## Maximum shift of a host atom and outward shift of the neighbours of point defects in crystals that contain arsenic

For 7 point defects in crystals that contain arsenic, maximum shift of a host atom and outward shift of the neighbours were calculated with PBE using the unnamed plane-wave code. The results are listed below.

| crystal | crystal structure | defect | max. shift of a host atom (Å) | mean outward shift of neighbours (Å) |
|---|---|---|---|---|
| Cd3As2 | P4_2/nmc | As vacancy (site 1 of 3), cell of 39 atoms | 0.67 | −0.160 |
| Al2SbAs | Cm | Sb-on-Al antisite (site 2 of 6), cell of 24 atoms | 0.64 | 0.244 |
| In5As4N | R3m | As vacancy (site 3 of 4), cell of 29 atoms | 0.42 | −0.201 |
| CsRb4Ca2As3 | I4/mmm | As vacancy (4-fold site), cell of 29 atoms | 0.12 | 0.114 |
| InAs | zinc blende | In-on-As antisite, cell of 32 atoms | 0.11 | 0.108 |
| LaAs | rock salt | La vacancy, cell of 31 atoms | 0.10 | 0.104 |
| Nb6AsP5 | C2 | As-on-P antisite (site 2 of 3), cell of 36 atoms | 0.05 | 0.043 |

Of all entries, the As vacancy in Cd3As2 shows the largest maximum shift of a host atom and the As-on-P antisite in Nb6AsP5 the smallest: 0.67 Å against 0.05 Å. No clear link between maximum shift of a host atom and outward shift of the neighbours appears in these data.